For 12 crystals of space group Pm-3m, we calculated the band gap, formation energy and mean nearest-neighbour distance with PBE+D4, using CP2K, and collect the results in the following table. The mean atomic mass is given for reference. It depends only on the formula and was not computed.

```
crystal,mean atomic mass (u),band gap (eV),formation energy (eV/atom),mean nearest-neighbour distance (Å)
Lu4Sb3P,137,0.00,-1.11,2.9581
Lu4Bi3P,170,0.00,-0.86,3.0139
Ba3BiN,127,0.00,-0.80,3.0236
Ca3BiN,69,0.29,-1.04,2.6522
KAg3Cl4,63,1.12,-0.87,2.8574
Cs3RbH4,61,1.80,-0.27,3.1230
K3AgCl4,46,1.94,-1.66,3.0587
CsRb3H4,49,2.48,-0.25,3.0375
RbNa3Br4,59,3.63,-1.74,3.1732
Rb3NaBr4,75,3.74,-1.85,3.4018
Na3LiCl4,27,5.17,-1.93,2.7781
NaLi3Cl4,23,5.82,-1.94,2.6401
```

The mean band gap is 4.59 eV for the 4 crystals that contain sodium and 0.95 eV for all other entries. Looking down the table, one sees that the band gap mostly runs opposite to the mean atomic mass: crystals with a higher mean atomic mass usually have a smaller band gap. The trend does not hold for Rb3NaBr4 and Cs3RbH4. Although Rb3NaBr4 has the higher mean atomic mass of the two (75 u against 61 u), its band gap is larger than that of Cs3RbH4 (3.74 eV against 1.80 eV). The tendency is broken again by RbNa3Br4 and K3AgCl4. For RbNa3Br4 we find a higher mean atomic mass than for K3AgCl4, namely 59 u against 46 u, and yet a band gap of 3.63 eV, which is larger than the 1.94 eV found for K3AgCl4.